The following table gathers calculated values of the minimum optical phonon frequency, elastic constant C11 and bulk modulus for 13 crystals of space group I4/mmm that contain cobalt. All of them come from MACE-MPA-0 calculations carried out in MACE.

| crystal | min. optical phonon at Γ (cm⁻¹) | C11 (GPa) | bulk modulus (GPa) |
|---|---|---|---|
| HfGa2Co2 | 48.08 | 166.4 | 156 |
| HfAl8Co4 | 75.10 | 298.3 | 140 |
| Co4PdSi10 | 77.07 | 273.1 | 176 |
| TaCo2W2 | 78.79 | 336.5 | 253 |
| Co2Ir2Ru | 97.65 | 563.6 | 294 |
| HfV2Co2 | 99.20 | 164.1 | 142 |
| Mn2FeCo2 | 99.61 | 295.2 | 155 |
| Co4Pd | 101.42 | 328.1 | 192 |
| Co4Rh | 112.72 | 360.8 | 211 |
| CoCu2 | 137.24 | 259.9 | 147 |
| Fe2CoNi | 142.58 | 187.7 | 150 |
| Co2Cu | 148.91 | 291.3 | 167 |
| Fe3Co2 | 160.81 | 312.6 | 213 |

Of the crystals in the table, Fe3Co2 has the highest minimum optical phonon frequency, at 160.81 cm⁻¹, and HfGa2Co2 the lowest, at 48.08 cm⁻¹. No clear connection between the bulk modulus and the minimum optical phonon frequency emerges from these data. If we separate out the 3 crystals that contain hafnium, their mean minimum optical phonon frequency comes to 74.13 cm⁻¹, while the rest average 115.68 cm⁻¹. Compare HfGa2Co2 and Mn2FeCo2: the bulk modulus is 156 GPa and 155 GPa, nearly identical, whereas the minimum optical phonon frequency is 48.08 cm⁻¹ and 99.61 cm⁻¹.